Density and minimum optical phonon frequency of crystals of space group P4/mmm

Below are the density and minimum optical phonon frequency of 12 crystals of space group P4/mmm. All values come from SevenNet-0 calculations run in SevenNet 0.13.0.

```
crystal,density (g/cm³),min. optical phonon at Γ (cm⁻¹)
Mn2FePd9,10.301,-38
LaTaPb2O6,8.440,-316
BaHfAl2O6,7.184,-220
LaSc2BiO6,6.562,-204
ZnIn2SiO6,6.558,-264
La2ScAlO6,6.019,-104
BaZrAl2O6,5.772,-244
Ca2ZrTaO6,5.405,-154
BaTiAl2O6,5.216,-381
Mg2HfNbO6,5.189,-260
Sr6CSN2,3.862,-146
Mg2TiCrO6,3.659,-241
```

The highest density in the table belongs to Mn2FePd9, at 10.301 g/cm³, and the lowest to Mg2TiCrO6, at 3.659 g/cm³. Sorting the crystals by minimum optical phonon frequency reveals no clear pattern in the density. The series BaTiAl2O6 5.216 g/cm³, BaZrAl2O6 5.772 g/cm³, BaHfAl2O6 7.184 g/cm³ shows the density rising at every step down the group.

Where the table gives a negative frequency, the mode is imaginary, and the structure in this form is therefore not stable.